### Band gap and electron affinity of single layers

All values below are calculated results, not measurements: band gap and electron affinity of 9 single layers, obtained with PBE+D3 using CP2K. Geometries come from an earlier relaxation with PBE+D3(BJ).

```
crystal,band gap (eV),electron affinity (eV)
GeSn2Se6,0.366,5.43
SnSe2,0.747,5.24
InTe,1.641,3.83
SiGe5P6,1.697,4.20
PbI2,2.582,3.82
InClO,2.647,5.09
SiS2,3.264,3.24
ZnCdBr4,3.375,3.86
Mg2Br3Cl,4.976,2.34
```

There is an inverse tendency between electron affinity and band gap. Where the electron affinity is larger, the band gap is mostly smaller. The tendency breaks for InClO and InTe. Although the electron affinity of InClO (5.09 eV) is larger than that of InTe (3.83 eV), the band gap of InClO (2.647 eV) is larger than that of InTe (1.641 eV). Band gap ranges from 0.366 eV for GeSn2Se6 to 4.976 eV for Mg2Br3Cl.